For 10 crystals of space group F-43m we computed the volume per atom and minimum optical phonon frequency with r2SCAN in the unnamed plane-wave code, and the results are collected in the table.

| crystal | volume per atom (Å³) | min. optical phonon at Γ (cm⁻¹) |
|---|---|---|
| CsLiCrO4 | 19.1 | -38 |
| ReTeS | 21.7 | 92 |
| TaAlWMo | 16.0 | 104 |
| TiTaAlW | 16.2 | 140 |
| SnSiO4 | 22.2 | -115 |
| MgScTlAg | 20.6 | 78 |
| TiTaRuW | 15.5 | 159 |
| Ga5CuSe8 | 21.7 | 46 |
| In2NiAg | 17.9 | 56 |
| TaNb2W | 17.4 | 161 |

The largest volume per atom belongs to SnSiO4 (22.2 Å³), the smallest volume per atom to TiTaRuW (15.5 Å³). A smaller volume per atom is usually found in the crystals with a higher minimum optical phonon frequency, although not in every case.

The tendency does not hold for ReTeS and CsLiCrO4. The minimum optical phonon frequency of ReTeS is higher, 92 cm⁻¹ compared with -38 cm⁻¹, but its volume per atom, 21.7 Å³, is larger than that of CsLiCrO4, 19.1 Å³. TaNb2W and TaAlWMo do not follow the tendency either. With 161 cm⁻¹ for TaNb2W and 104 cm⁻¹ for TaAlWMo, the minimum optical phonon frequency is higher for TaNb2W, while the volume per atom is larger for TaNb2W, at 17.4 Å³ against 16.0 Å³. Of the crystals in the table, 4 contain tantalum. Their mean volume per atom is 16.3 Å³, while the others have a mean of 20.5 Å³.

A word on the phonon table for those new to it: negative frequencies are how imaginary ones are written, and any structure that has them is not stable in this form. Calculations of this kind do not tell us whether all of these crystals can actually be made. Some of them exist only on paper.